## Density and maximum zone-centre phonon frequency without LO shift for a set of crystals that contain copper

The table lists the density and maximum zone-centre phonon frequency without LO shift of 10 crystals that contain copper, as calculated with PBEsol in the unnamed plane-wave code. Calculations of this kind do not show whether all of these crystals can be made, and some of them exist only on paper.

```
crystal	density (g/cm³)	max. phonon at Γ, no LO shift (cm⁻¹)
Cu2ZnSnS4 (P-42c)	4.7	347.01
LiCuO (Cmme)	3.9	715.68
CdCu2SiSe2S2 (Fmm2)	5.0	457.35
Sc3AlCu2 (P4/mmm)	4.6	290.71
TaCu2 (Immm)	12.6	215.26
Al3NiCuRu (Cmcm)	6.5	404.86
CuMo (P4/mmm)	9.9	257.55
Cu2SnS3 (Imm2)	4.8	340.54
Al2CuAg (Heusler)	6.4	237.79
ZnCu7 (P2/m)	9.2	257.19
```

Values of density extend from 3.9 g/cm³, calculated for LiCuO, up to 12.6 g/cm³, calculated for TaCu2. A higher maximum zone-centre phonon frequency without LO shift is in general accompanied by a lower density. An exception is formed by CdCu2SiSe2S2 and Sc3AlCu2: CdCu2SiSe2S2 has the higher maximum zone-centre phonon frequency without LO shift (457.35 cm⁻¹ against 290.71 cm⁻¹), yet its density is higher (5.0 g/cm³ against 4.6 g/cm³). The 3 crystals that contain sulfur have a mean density of 4.8 g/cm³, against 7.6 g/cm³ for the remaining ones.